Calculated maximum atomic spin moment and maximum gap near the Fermi level of point defects in crystals that contain oxygen

The table covers 15 point defects in crystals that contain oxygen. Each row gives maximum atomic spin moment and maximum gap near the Fermi level as calculated with LDA, using VASP 6.6.1. Before these calculations, PBE serves to relax the crystal structures.

| crystal | crystal structure | defect | max. spin moment of an atom (μB) | max. gap near the Fermi level (eV) |
|---|---|---|---|---|
| SiO2 | P4_12_12 | Ga-doped, cell of 24 atoms | 0.114 | 4.9 |
| Na2ScPCO7 | P2_1/m | Ge-doped, cell of 48 atoms | 0.097 | 4.4 |
| LaNbO4 | I4_1/a | Ba-doped, cell of 24 atoms | 0.076 | 4.1 |
| Y2O3 | Ia-3 | Ti-doped, cell of 40 atoms | 0.802 | 3.6 |
| HfO2 | P2_1/c | Cu-doped, cell of 24 atoms | 0.344 | 3.5 |
| ZrO2 | P2_1/c | 12.5% Nb | 0.573 | 3.1 |
| LaYTa2O8 | P2 | W-doped, cell of 24 atoms | 0.614 | 3.0 |
| Mg2As2O7 | C2/m | Si-doped, cell of 33 atoms | 0.330 | 3.0 |
| ZrHf3O8 | P1 | N-doped, cell of 24 atoms | 0.484 | 2.8 |
| GaBO3 | R-3c | 4.17% N | 0.531 | 2.5 |
| Zr3HfO8 | I-42m | Cu interstitial, cell of 25 atoms | 0.121 | 2.4 |
| Al3InO6 | R3 | Hg-doped, cell of 40 atoms | 0.153 | 2.4 |
| KNbO3 | Amm2 | O vacancy (6-fold site), cell of 29 atoms | 0.000 | 1.7 |
| AlInCdO4 | R3m | In vacancy, cell of 27 atoms | 0.357 | 1.1 |
| SnO2 | P4_2/mnm | F interstitial, cell of 25 atoms | 0.316 | 0.4 |

The maximum atomic spin moment ranges from 0.000 μB for the O vacancy in KNbO3 up to 0.802 μB for Ti-doped Y2O3. Sorting by maximum atomic spin moment does not bring the maximum gap near the Fermi level into any clear order in this set.